**Computed Debye temperature and Young's modulus for crystals that contain phosphorus**

Calculated values of Debye temperature and Young's modulus are given below for 13 crystals that contain phosphorus. All calculations were performed with MACE-MPA-0 in MACE 0.3.16.

```
crystal         structure  elastic Debye temperature (K)  Young's modulus (GPa)
MnRhP4               P2/m                          605.9                    270
Al2AsP               R-3m                          431.1                    112
Al3CuP2S2           P-4m2                          425.4                     89
InB5Sb4P2            P3m1                          353.6                    112
Ba3Zn3AsPTeO14         P3                          333.6                     82
Ga6In2SbAsP6           P1                          322.5                     90
ZrHfPdP            P2_1/m                          298.3                    139
In2PN                P3m1                          278.4                     77
Ga4Sb2AsP              Cm                          274.6                     77
Sn3P4               P-43m                          261.6                     61
In5As2P2N             R3m                          244.1                     64
In6As3P2N            P31m                          236.4                     62
SrAg4P2              R-3m                          209.9                     54
```

Crystals with a higher Young's modulus mostly have a higher Debye temperature as well. An exception is seen for ZrHfPdP and Al3CuP2S2: ZrHfPdP has the higher Young's modulus of the two (139 GPa against 89 GPa), yet its Debye temperature is lower (298.3 K against 425.4 K). The Young's modulus ranges from 54 GPa for SrAg4P2 to 270 GPa for MnRhP4.